I ran PBEsol calculations in Quantum ESPRESSO on 13 crystals that contain tellurium, and the table below collects their density and mean nearest-neighbour distance. I took the mean atomic mass from the formula, not from the calculations.

```
crystal      structure  density (g/cm³)  mean atomic mass (u)  mean nearest-neighbour distance (Å)
NbTe         NiAs type              8.0                   110                                2.767
Hg4Te3Se         I-42m              7.9                   158                                2.732
ZnCdTe2           R-3m              7.2                   108                                2.882
Ge5Te3Se2         R-3m              6.3                    90                                2.870
Ba2HfTe4        I4/mmm              6.2                   138                                2.957
Zn5HgTe4Se2       P3m1              6.1                   100                                2.556
Zn3CdTe4            Cm              5.8                   102                                2.651
Cd4TeSe3          P3m1              5.7                   102                                2.658
Sc2GeTe3Se        Imm2              5.5                    89                                2.793
NaGaTe2         I4/mcm              5.2                    87                                2.832
Cd6TeS5           P3m1              5.1                    80                                2.546
LiInTe2           P3m1              4.9                    94                                2.712
Rb3TeF           Pm-3m              4.1                    81                                2.960
```

On the whole, the mean atomic mass follows the density: a higher density mostly comes with a higher mean atomic mass. Compare Ge5Te3Se2 with Cd4TeSe3: Ge5Te3Se2 has the higher density (6.3 g/cm³ versus 5.7 g/cm³), but a mean atomic mass (90 u) that is lower than that of Cd4TeSe3 (102 u). Although its atoms are heavier, Cd4TeSe3 is less dense than Ge5Te3Se2 because they take up more room: 29.72 Å³ per atom against 23.95 Å³. Density is mean atomic mass over volume per atom, so this accounts for the difference. I find the highest density for NbTe (8.0 g/cm³) and the lowest for Rb3TeF (4.1 g/cm³).